Calculations with PET-MAD-S 1.6+D3(BJ), run in UPET 0.3.1, gave the bulk modulus, longitudinal speed of sound, Poisson's ratio and Debye temperature of 9 crystals that contain aluminium, which are listed in the table.

| crystal | bulk modulus (GPa) | longitudinal speed of sound (km/s) | Poisson's ratio | elastic Debye temperature (K) |
|---|---|---|---|---|
| Sc2AlIn3N6 (Cm) | 150 | 6.530 | 0.3301 | 454 |
| AlIn4As5 (R3m) | 61 | 4.258 | 0.3071 | 250 |
| Al2In2SbAsP2 (Pmm2) | 64 | 4.891 | 0.2891 | 301 |
| ZnAlBS4 (I-4) | 68 | 6.233 | 0.2793 | 433 |
| Al2Ga2InAs5 (Cm) | 66 | 4.888 | 0.2614 | 321 |
| Al2Ga2InP5 (Cm) | 78 | 6.146 | 0.2605 | 419 |
| Al5As3P2 (I-4m2) | 74 | 6.379 | 0.2572 | 433 |
| CaAlSbO (P6_3mc) | 62 | 5.252 | 0.2516 | 363 |
| Al2B3As5 (Cm) | 99 | 6.581 | 0.2026 | 516 |

In this set, the longitudinal speed of sound was highest for Al2B3As5, with 6.581 km/s, and lowest for AlIn4As5, with 4.258 km/s. On the whole, the Debye temperature was higher where the longitudinal speed of sound was higher, although the tendency was not strict. Against this tendency, Al2In2SbAsP2 had a higher longitudinal speed of sound than Al2Ga2InAs5 (4.891 km/s against 4.888 km/s) but a Debye temperature that was lower (301 K against 321 K).